### Data brief: Debye temperature and minimum optical phonon frequency of crystals that contain aluminium

Using PET-OMAD-S in UPET 0.3.1, the Debye temperature and minimum optical phonon frequency were calculated for 11 crystals that contain aluminium, and the results are tabulated below.

```
crystal,elastic Debye temperature (K),min. optical phonon at Γ (cm⁻¹)
Ga3AlAs4 (P-4m2),320.6,63.5
Al2SbAs (P-4m2),319.3,77.7
HgAl2Se4 (spinel),264.8,54.5
Li2AlRh (F-43m),410.5,234.5
Mg4AlSb (R-3m),342.1,72.2
AlPtW6 (Pm-3),362.9,91.7
Y2AlGa3N6 (Cm),474.3,65.7
Al3P2N (P3m1),535.7,86.3
ScAl2InN4 (P2/m),766.9,150.4
TiNbAl12W2 (Pmmm),508.0,106.9
Al3PN2 (Imm2),744.3,203.0
```

- On the whole, the Debye temperature rises with the minimum optical phonon frequency.
- For Li2AlRh and Al3P2N the order is different: Li2AlRh has the higher minimum optical phonon frequency (234.5 cm⁻¹ versus 86.3 cm⁻¹), while its Debye temperature (410.5 K) is lower than that of Al3P2N (535.7 K).
- The minimum optical phonon frequency of Li2AlRh is the highest in the table, at 234.5 cm⁻¹, and that of HgAl2Se4 the lowest, at 54.5 cm⁻¹.